A table of volume per atom and density for crystals of three elements

For this exercise we take 8 crystals of three elements and tabulate their volume per atom and density, values that were calculated with PET-OMat-S using UPET. The mean atomic mass is fixed by the formula, so it is not among the calculated results.

```
crystal  structure  mean atomic mass (u)  volume per atom (Å³)  density (g/cm³)
ZrTiO4      P6_3mc                 33.85                 27.89              2.0
TiSiO4       P-3m1                 23.32                 20.58              1.9
Mg2ZnPd    Heusler                 55.10                 16.84              5.4
ZnCd3O4      P-43m                 58.33                 15.76              6.1
InAgO2    P6_3/mmc                 63.67                 15.38              6.9
GaAgO2    P6_3/mmc                 52.40                 12.51              7.0
ScSbO4        Cmmm                 38.45                 12.26              5.2
TaBC2         P3m1                 53.95                 10.48              8.5
```

The volume per atom is largest for ZrTiO4, at 27.89 Å³, and smallest for TaBC2, at 10.48 Å³. Broadly speaking, the crystals with a higher density are those with a smaller volume per atom, though the link is a tendency rather than a rule. One exception is ZnCd3O4 compared with ScSbO4. Its density of 6.1 g/cm³ exceeds the 5.2 g/cm³ of ScSbO4, while its volume per atom of 15.76 Å³ is larger than the 12.26 Å³ of ScSbO4. At first sight one might expect ScSbO4 to be denser, because its atoms take up less room. The atoms of ZnCd3O4, however, are heavier on average, with a mean mass of 58.33 u compared with 38.45 u for ScSbO4. Density is the mean atomic mass divided by the volume per atom, and here the larger mass wins, so ZnCd3O4 is the denser crystal.